### Calculated density of states near the Fermi level and work function of films with (100) faces

Using GPAW 26.7.0 at the LDA level, the density of states near the Fermi level and work function were obtained for 12 films with (100) faces. They are listed below. All structures were first relaxed using PBE.

```
crystal         crystal structure                     film  DOS within 0.2 eV of the Fermi level (states/eV per atom)  work function (eV)
Pt5Re2Mo3(100)                  –  11 Å, Re at the surface                                                       0.83                 5.7
Sn3Se2O4(100)                   –   7 Å, Se at the surface                                                       0.20                 5.1
Cu2As(100)                 P4/nmm                    9.6 Å                                                       0.32                 5.1
NiSi(100)                    Pnma                   10.3 Å                                                       0.41                 5.0
AlCu3(100)                   Pmmn                    6.4 Å                                                       0.43                 4.9
NiGe(100)                       –   8 Å, Ge at the surface                                                       0.57                 4.9
ZnAuGe2(100)               Pmn2_1                    8.0 Å                                                       0.34                 4.8
WMoSi2Ge2(100)                  –   8 Å, Ge at the surface                                                       0.60                 4.7
AlPt2Ge3(100)                   –  12 Å, Al at the surface                                                       0.53                 4.5
InBi(100)                  P4/nmm                   14.9 Å                                                       0.45                 4.3
In2BiSb(100)                    –  10 Å, Sb at the surface                                                       0.35                 4.3
SrZnPdSi2(100)              I-4m2                    6.4 Å                                                       0.42                 4.1
```

The density of states near the Fermi level ranges from 0.20 states/eV per atom for Sn3Se2O4(100) to 0.83 states/eV per atom for Pt5Re2Mo3(100). The density of states near the Fermi level and the work function appear unrelated for these crystals.